# Overview of the band gap, ionisation energy and electron affinity of films that contain oxygen

The table below lists the band gap, ionisation energy and electron affinity of 6 films that contain oxygen, which I calculated with HSE06+D3(BJ) in the unnamed plane-wave code. The structures used here are those obtained from an earlier relaxation with PBE.

```
crystal          crystal structure    film  band gap (eV)  ionisation energy (eV)  electron affinity (eV)
InCuO2(11-20)                 R-3m   6.7 Å           1.44                    5.40                     4.0
GaCuO2(10-10)             P6_3/mmc  13.1 Å           1.92                    5.84                     3.9
ScInCdO4(11-20)                R3m   3.5 Å           3.26                    6.97                     3.7
HfO2(001)                   P2_1/c  13.2 Å           5.32                    8.10                     2.8
NaNbO3(10-11)                  R-3   4.5 Å           5.44                    7.60                     2.2
Rb2SnO2(100)            P2_12_12_1   5.9 Å           2.61                    3.34                     0.7
```

As a rule, though with some exceptions, I find a higher ionisation energy for crystals whose band gap is larger. This does not hold for NaNbO3(10-11) and HfO2(001). Although the band gap of NaNbO3(10-11) is larger (5.44 eV compared with 5.32 eV), its ionisation energy of 7.60 eV is lower than the 8.10 eV of HfO2(001). In this set, the ionisation energy is highest for HfO2(001) and lowest for Rb2SnO2(100).